For 9 films with (10-11) faces I calculated the surface energy and mean nearest-neighbour distance with PET-MAD-S 1.6, running the calculations in UPET 0.3.1. The results are in the table that follows.

```
crystal        crystal structure    film  surface energy (J/m²)  mean nearest-neighbour distance (Å)
Zr(10-11)                    hcp  19.7 Å                  1.775                                3.109
Ag3Au2(10-11)               R-3m   9.9 Å                  1.075                                2.837
BaSi2(10-11)           CdI2 type  11.6 Å                  0.488                                2.707
RhPb(10-11)               P6/mmm   7.6 Å                  1.037                                2.696
AlAg(10-11)                 R-3m   7.7 Å                  0.968                                2.682
PdIr(10-11)                 R-3m   7.1 Å                  2.185                                2.639
IrRu(10-11)                P-3m1   9.1 Å                  3.379                                2.591
RhRu2(10-11)           CdI2 type  11.0 Å                  3.019                                2.589
Ta2N(10-11)                P-31m  13.4 Å                  3.143                                2.108
```

On the whole, the surface energy is lower where the mean nearest-neighbour distance is larger, though not in every case. Compare Zr(10-11) with AlAg(10-11). Although Zr(10-11) has the larger mean nearest-neighbour distance, 3.109 Å against 2.682 Å, its surface energy of 1.775 J/m² is higher than that of AlAg(10-11), 0.968 J/m². I find the highest surface energy for IrRu(10-11), 3.379 J/m², and the lowest for BaSi2(10-11), 0.488 J/m².